Computed values for crystals that contain copper: minimum optical phonon frequency and bulk modulus

Here is what I got for 6 crystals that contain copper. The table lists their minimum optical phonon frequency and bulk modulus, all calculated with SevenNet-0 in SevenNet.

| crystal | min. optical phonon at Γ (cm⁻¹) | bulk modulus (GPa) |
|---|---|---|
| CuAsTe2 (R-3m) | −63 | 66 |
| Cu2ICl (P3m1) | 28 | 47 |
| InNiCuAg (Pmmm) | 69 | 117 |
| Al2CuPtRu2 (P4mm) | 76 | 229 |
| Co9Cu5 (Amm2) | 81 | 168 |
| FeNi6Cu (Cmmm) | 106 | 180 |

I see a tendency for a higher bulk modulus to come with a higher minimum optical phonon frequency, with a few entries that don't follow it. I'd point to CuAsTe2 and Cu2ICl as one exception. The bulk modulus is 66 GPa for CuAsTe2 and 47 GPa for Cu2ICl, while the minimum optical phonon frequency is −63 cm⁻¹ for CuAsTe2 and 28 cm⁻¹ for Cu2ICl, so the minimum optical phonon frequency of CuAsTe2 is lower despite its higher bulk modulus. Of all the entries, Al2CuPtRu2 comes out with the highest bulk modulus (229 GPa), while the lowest bulk modulus belongs to Cu2ICl (47 GPa). The negative values in the phonon table are imaginary frequencies, written with a minus sign by convention. They tell me the structure is unstable in this form.